Table contents: density and volume per atom of 12 crystals that contain chlorine, from PBE calculations performed with the unnamed plane-wave code. Unlike the other columns, the mean atomic mass follows from the chemical formula rather than from calculation.

```
crystal	structure	density (g/cm³)	volume per atom (Å³)	mean atomic mass (u)
Hf4Cl3	Amm2	9.12	21.3	117.2
In3Cl	P6_3/mmc	5.50	28.7	95.0
Ag3BrCl2	P6/mmm	5.47	24.0	79.1
SnCl	wurtzite	4.73	27.1	77.1
AgCl	zinc blende	4.28	27.8	71.7
Zn3Cl2	P-3m1	3.99	22.2	53.4
Na3TlCl4	Im-3m	3.54	24.4	51.9
HfHCl3	Pc	2.67	35.6	57.2
SnCl3	ReO3 type	2.64	35.4	56.3
Mg3Cl	I4/mmm	1.88	24.0	27.1
Ca2Cl	R-3m	1.74	36.7	38.5
Al2Cl3	R-3c	1.61	33.1	32.1
```

Crystals with a higher density tend to have a higher mean atomic mass. Zn3Cl2 deviates from this trend: its density (3.99 g/cm³) exceeds that of HfHCl3 (2.67 g/cm³), yet its mean atomic mass (53.4 u) is lower than that of HfHCl3 (57.2 u).

HfHCl3 is the less dense of the two even though its atoms are heavier. The reason is volume: its volume per atom is 35.6 Å³, compared with 22.2 Å³ for Zn3Cl2, and density equals mean atomic mass divided by volume per atom. A second exception is Na3TlCl4 against SnCl3: the density of Na3TlCl4 is higher (3.54 g/cm³ against 2.64 g/cm³), yet its mean atomic mass is lower (51.9 u against 56.3 u). Density is the mean atomic mass divided by the volume per atom. For SnCl3 the volume per atom is 35.4 Å³, against 24.4 Å³ for Na3TlCl4, which makes SnCl3 less dense despite its heavier atoms.